Below are 12 indium-doped crystals. For each, distance to the site's neighbours, substitution energy and change in volume per atom were calculated with PET-OMat-S+D3(BJ), using UPET 0.3.1.

| crystal | crystal structure | defect | mean distance to neighbours (Å) | substitution energy (eV) | change in volume (%) |
|---|---|---|---|---|---|
| WMoS4 | Pmma | In-doped, cell of 24 atoms | 2.54 | 4.872 | 3.0 |
| BaSi2 | Pnma | In-doped, cell of 24 atoms | 2.76 | 0.562 | 1.8 |
| AlN | P6_3/mmc | In-doped, cell of 32 atoms | 2.13 | 4.354 | 3.6 |
| Ge3N4 | Fd-3m | In-doped, cell of 28 atoms | 2.07 | 1.772 | 3.7 |
| Cd2SeS | P3m1 | In-doped, cell of 36 atoms | 2.55 | 0.409 | 0.3 |
| AlGa3O6 | R3 | In-doped, cell of 40 atoms | 2.14 | 4.276 | 3.1 |
| SiGeSnN4 | Cc | In-doped, cell of 28 atoms | 2.06 | 1.171 | 0.9 |
| Co4Si3Ge | R3 | In-doped, cell of 32 atoms | 2.63 | 1.639 | 2.0 |
| SnSiO4 | Cmmm | In-doped, cell of 24 atoms | 2.11 | 2.069 | 1.6 |
| PbI2 | P6_3mc | In-doped, cell of 24 atoms | 3.17 | 0.823 | −1.2 |
| Mg5Zn2O7 | C2/m | In-doped, cell of 42 atoms | 2.21 | 2.006 | 2.7 |
| Cd2HgSeS2 | P3m1 | In-doped, cell of 24 atoms | 2.58 | −0.700 | 0.2 |

The change in volume per atom is largest for In-doped Ge3N4 (3.7 %) and smallest for In-doped PbI2 (−1.2 %). Sorted by substitution energy, the crystals show a mostly rising change in volume per atom. A crystal with a higher substitution energy usually has a larger change in volume per atom. Compare In-doped WMoS4 and In-doped Ge3N4. For In-doped WMoS4, the substitution energy is 4.872 eV, for In-doped Ge3N4 it is 1.772 eV. So the substitution energy of In-doped WMoS4 is higher. But the change in volume per atom of In-doped WMoS4, 3.0 %, is smaller than that of In-doped Ge3N4, 3.7 %.